In this table you will find 13 films that contain indium. I computed their band gap and ionisation energy with PW91, running GPAW. Before these calculations, the structures had been relaxed with another method, namely PBE.

| crystal | crystal structure | film | band gap (eV) | ionisation energy (eV) |
|---|---|---|---|---|
| NbInO4(001) | P2/c | 5.2 Å | 2.31 | 6.994 |
| GaInS3(11-20) | R3c | 12.9 Å | 1.33 | 6.196 |
| Ga5InAs3P3(10-10) | P31m | 12.0 Å | 1.27 | 5.214 |
| InP(110) | – | 8 Å, P at the surface | 1.19 | 5.285 |
| GaIn2As2P(100) | Imm2 | 8.4 Å | 0.98 | 5.037 |
| In2AsP(11-20) | R3m | 8.6 Å | 0.97 | 5.115 |
| In2BiSb(11-20) | R3m | 4.8 Å | 0.95 | 4.466 |
| GaInAsP(010) | Cm | 6.2 Å | 0.56 | 5.068 |
| InN(11-20) | wurtzite | 7.2 Å | 0.53 | 5.429 |
| AlInCu2O4(11-20) | P-3m1 | 7.8 Å | 0.28 | 4.553 |
| InCuO2(11-20) | R-3m | 10.1 Å | 0.22 | 4.684 |
| InBi(110) | – | 10 Å, Bi at the surface | 0.19 | 4.232 |
| In2BiAs(110) | – | 10 Å, As at the surface | 0.19 | 4.651 |

On the whole, crystals with a larger band gap also have a higher ionisation energy, though the rule is not strict. Compare GaIn2As2P(100) and InN(11-20). The band gap is 0.98 eV for GaIn2As2P(100) and 0.53 eV for InN(11-20), the ionisation energy 5.037 eV and 5.429 eV. Here the crystal with the larger band gap has the lower ionisation energy, contrary to the trend.